For 11 point defects in crystals that contain cobalt we calculated the outward shift of the neighbours, density of states near the Fermi level and maximum shift of a host atom with r2SCAN, using the unnamed code, and collected the results in the table below.

\begin{tabular}{lrrrrr}
\hline
crystal & crystal structure & defect & mean outward shift of neighbours (Å) & DOS within 0.4 eV of the Fermi level (states/eV per atom) & max. shift of a host atom (Å) \\
\hline
CeCo2Si2 & I4/mmm & Co-on-Ce antisite, cell of 25 atoms & -0.005 & 0.98 & 0.1 \\
TiVCo2Si2 & Pmn2\_1 & Ti-on-V antisite, cell of 24 atoms & 0.015 & 0.69 & 0.1 \\
Ti3Co3SiGe2 & P-6 & Co vacancy, cell of 26 atoms & -0.036 & 0.65 & 0.1 \\
Ti3Al5Co4 & Pm & Al-on-Ti antisite (site 2 of 3), cell of 24 atoms & -0.003 & 0.62 & 0.1 \\
Co5NiS8 & F-43m & Co vacancy (6-fold site), cell of 27 atoms & 0.071 & 0.57 & 0.1 \\
CoCuSn2 & P-3m1 & Cu-on-Co antisite, cell of 36 atoms & 0.060 & 0.55 & 0.1 \\
Hf4Co7Ge6 & Im-3m & Hf-on-Co antisite (6-fold site), cell of 34 atoms & 0.102 & 0.46 & 0.1 \\
TiAl5Co & P4/mmm & Ti vacancy, cell of 27 atoms & -0.024 & 0.36 & 0.0 \\
CoNiSi4 & R-3m & Ni-on-Si antisite (4-fold site), cell of 24 atoms & 0.060 & 0.35 & 0.1 \\
Al6CoNiCu2 & P3m1 & Al vacancy (next to 3 Cu and 3 Ni), cell of 29 atoms & -0.063 & 0.28 & 0.1 \\
Co3NiSi8 & Pmmm & Co vacancy (site 2 of 2), cell of 23 atoms & -0.057 & 0.22 & 0.1 \\
\hline
\end{tabular}

The largest outward shift of the neighbours here is that of the Hf-on-Co antisite in Hf4Co7Ge6, 0.102 Å, and the smallest is that of the Al vacancy in Al6CoNiCu2, -0.063 Å. In this table the density of states near the Fermi level and the outward shift of the neighbours show no clear relation. The 3 crystals that contain aluminium have a mean outward shift of the neighbours of -0.030 Å. The others have a mean of 0.026 Å.